# A table of crystals that contain sulfur with their band gaps

Calculations with revPBE in FLEUR MaX-R8.1 supply the band gaps of 7 crystals that contain sulfur, and these values make up the table below. The crystal structures used here had previously been relaxed with r2SCAN. The mean atomic mass is given for reference. It is determined by the formula rather than by the calculations.

| crystal | structure | band gap (eV) | mean atomic mass (u) |
|---|---|---|---|
| SnPb3S4 | Pm-3m | 0.000 | 108.6 |
| Sn3PbS4 | Pm-3m | 0.000 | 86.4 |
| TaSbS2 | P-6m2 | 0.000 | 91.7 |
| Mg2ZnCdSe2S2 | C2/m | 0.692 | 56.1 |
| Mg2ZnCdS4 | C2/m | 1.408 | 44.3 |
| Rb2S | antifluorite | 2.252 | 67.7 |
| MgS | rock salt | 2.930 | 28.2 |

- If we separate the 3 crystals that contain magnesium from the rest, we find a mean band gap of 1.677 eV for them and of 0.563 eV for the others.
- A higher mean atomic mass is generally accompanied by a smaller band gap in this table.
- Consider, as a counterexample, Rb2S and Mg2ZnCdSe2S2. The mean atomic mass is 67.7 u for Rb2S and 56.1 u for Mg2ZnCdSe2S2, whereas the band gap is 2.252 eV and 0.692 eV, so the band gap of Rb2S is larger despite its higher mean atomic mass.